## A table of point defects in crystals that contain nickel with their defect formation energy, maximum shift of a host atom and outward shift of the neighbours

This table holds calculated defect formation energy, maximum shift of a host atom and outward shift of the neighbours for 10 point defects in crystals that contain nickel. The method was PET-OMat-S, run in UPET 0.3.1.

```
crystal     crystal structure                                                 defect  defect formation energy (eV)  max. shift of a host atom (Å)  mean outward shift of neighbours (Å)
HfNi2Si2               I4/mmm                    Hf-on-Ni antisite, cell of 25 atoms                         2.385                           0.23                                   0.2
CoNiSi4                  R-3m                    Si-on-Co antisite, cell of 36 atoms                         3.333                           0.19                                   0.1
Ni2SiGe                P2_1/m                    Ni-on-Ge antisite, cell of 32 atoms                         0.995                           0.18                                   0.0
Al5Ni2               P6_3/mmc   Al vacancy (next to 8 Al and 3 Ni), cell of 27 atoms                         0.737                           0.14                                   0.0
AlCoNi                   P3m1                           Al vacancy, cell of 26 atoms                         1.385                           0.07                                   0.0
Al4CoNiRh2             P4/mmm                           Al vacancy, cell of 31 atoms                         2.181                           0.07                                   0.0
Ni8Ge                  I4/mmm  Ni vacancy (next to 2 Ge and 10 Ni), cell of 26 atoms                         1.019                           0.05                                   0.0
NiPt                   P4/mmm                           Ni vacancy, cell of 31 atoms                         0.911                           0.03                                   0.0
Ni4As3Se5                  R3      As-on-Se antisite (site 3 of 3), cell of 24 atoms                        -0.213                           0.03                                   0.0
MnCoNi6                P4/mmm                    Mn-on-Co antisite, cell of 32 atoms                        -0.573                           0.03                                   0.0
```

- On the whole, a crystal with a larger maximum shift of a host atom also has a higher defect formation energy. This is a tendency, not a law.
- The Al vacancy in Al5Ni2 and the Ni vacancy in Ni8Ge break the pattern. With 0.14 Å against 0.05 Å, the Al vacancy in Al5Ni2 has the larger maximum shift of a host atom. Its defect formation energy of 0.737 eV is lower than the 1.019 eV of the Ni vacancy in Ni8Ge.
- Take the averages. The 3 crystals that contain silicon come to 0.20 Å in maximum shift of a host atom, and the rest to 0.06 Å.

The defects are neutral. Their energies are for atoms exchanged with the pure elements.